Below are the maximum atomic spin moment and density of 18 crystals of space group P-43m. All values come from PBEsol calculations run in VASP.

```
crystal      max. spin moment of an atom (μB)  density (g/cm³)
Rb4MoS4                                 1.339              3.3
Mn3BeSe4                                4.309              4.5
Rb4CrS4                                 1.842              3.1
MnPtSb                                  3.780             10.4
GdY3Ni4Sb4                              6.810              7.7
VZn4N4                                  0.845              5.9
Pr3BePS4                                1.917              4.6
Mg4OsN4                                 0.966              5.1
MnInF4                                  4.264              3.8
Co4Mo4SiGe3                             0.681              8.4
MnAgPtPb                                3.944             13.0
MnCoS                                   3.468              6.1
Mg4ReN4                                 1.140              5.0
FeCu3S4                                 2.398              4.3
KMnCu3S4                                2.623              3.8
Mn8Co4Si3Ge                             2.582              8.0
Co4N                                    0.905              8.3
Fe4N                                    1.776              7.5
```

No consistent trend links the density to the maximum atomic spin moment across these crystals. Of the crystals in the table, GdY3Ni4Sb4 has the largest maximum atomic spin moment, at 6.810 μB, and Co4Mo4SiGe3 has the smallest maximum atomic spin moment, at 0.681 μB.